For 6 single layers that contain nitrogen, the table gives the minimum direct gap, electron affinity and ionisation energy as calculated with HSE06@PBE in GPAW. The structures entering these calculations are those obtained earlier by relaxation with PBE.

```
crystal  minimum direct gap (eV)  electron affinity (eV)  ionisation energy (eV)
GeBrN                        2.5                   4.682                     7.2
BN                           6.1                   0.985                     6.6
AlN                          4.9                   2.179                     6.2
Ge2BrN                       1.7                   3.920                     5.1
GaN                          3.7                   2.805                     6.2
SnBrN                        2.3                   4.847                     7.0
```

In most cases, where the electron affinity is larger, the minimum direct gap is smaller. GeBrN and Ge2BrN depart from this pattern. The electron affinity is larger for GeBrN (4.682 eV) than for Ge2BrN (3.920 eV), yet the minimum direct gap of GeBrN, at 2.5 eV, is larger than the 1.7 eV found for Ge2BrN. Of the crystals in the table, BN has the largest minimum direct gap, 6.1 eV, and Ge2BrN the smallest minimum direct gap, 1.7 eV.